The 8 point defects in crystals that contain tin in the table below were calculated with r2SCAN in VASP, and for each we give the change in volume per atom, gap between filled and empty levels, distance to the site's neighbours and maximum atomic spin moment.

| crystal | crystal structure | defect | change in volume (%) | gap between filled and empty levels (eV) | mean distance to neighbours (Å) | max. spin moment of an atom (μB) |
|---|---|---|---|---|---|---|
| Si5SnN8 | Pm | 4.17% O | 1.08 | 0.5 | 1.6842 | 0.26 |
| Si2SnN4 | Pm | Ga-doped, cell of 28 atoms | 1.78 | 0.0 | 1.8766 | 0.11 |
| SnSiO4 | P2_1 | Ga-doped, cell of 24 atoms | 3.00 | 0.6 | 2.0856 | 0.47 |
| SrSnB2O6 | R-3 | In-doped, cell of 40 atoms | 1.18 | 0.0 | 2.1469 | 0.08 |
| WSnO4 | P2_13 | In-doped, cell of 24 atoms | -1.67 | 1.0 | 2.2113 | 0.44 |
| TiSnO3 | P4mm | Bi-doped, cell of 30 atoms | 0.12 | 0.0 | 2.3682 | 0.22 |
| Zn2Sn3O8 | P6_3mc | P-doped, cell of 26 atoms | 2.87 | 0.0 | 2.5083 | 0.29 |
| Rb2SnCl6 | Fm-3m | Bi-doped, cell of 36 atoms | 1.50 | 0.3 | 2.5985 | 0.14 |

Crystals with a larger gap between filled and empty levels tend to have a larger maximum atomic spin moment as well, though not necessarily without exceptions. The trend does not hold for Bi-doped Rb2SnCl6 and P-doped Zn2Sn3O8. Although the gap between filled and empty levels of Bi-doped Rb2SnCl6 is larger (0.3 eV versus 0.0 eV), its maximum atomic spin moment (0.14 μB) is smaller than that of P-doped Zn2Sn3O8 (0.29 μB).